Minimum direct gap, electron affinity and ionisation energy of sheets that contain tellurium

Table of minimum direct gap, electron affinity and ionisation energy for 7 sheets that contain tellurium. The calculations were done in GPAW with local orbitals with LDA. All geometries had been relaxed with rev-vdW-DF2 before this step.

| crystal | form | minimum direct gap (eV) | electron affinity (eV) | ionisation energy (eV) |
|---|---|---|---|---|
| Ge4TeSe3 | 2 layers | 0.7 | 3.829 | 4.5 |
| GaTe | 2 layers | 1.1 | 4.098 | 4.9 |
| MoTe2 | 2 layers | 1.0 | 4.104 | 5.1 |
| Pb2TeSe | single layer | 0.9 | 3.690 | 4.6 |
| WTeSe | 4 layers | 1.3 | 3.593 | 4.3 |
| WMoTe2Se2 | 2 layers | 1.0 | 4.099 | 5.1 |
| Sb2Te2Se | single layer | 0.9 | 4.611 | 5.2 |

Roughly speaking, ionisation energy follows electron affinity: a larger electron affinity mostly goes with a higher ionisation energy. Not every pair follows it. For Ge4TeSe3 the electron affinity is 3.829 eV and for Pb2TeSe it is 3.690 eV, but the ionisation energy of Ge4TeSe3 (4.5 eV) is lower than that of Pb2TeSe (4.6 eV). The electron affinity runs from 3.593 eV for WTeSe up to 4.611 eV for Sb2Te2Se.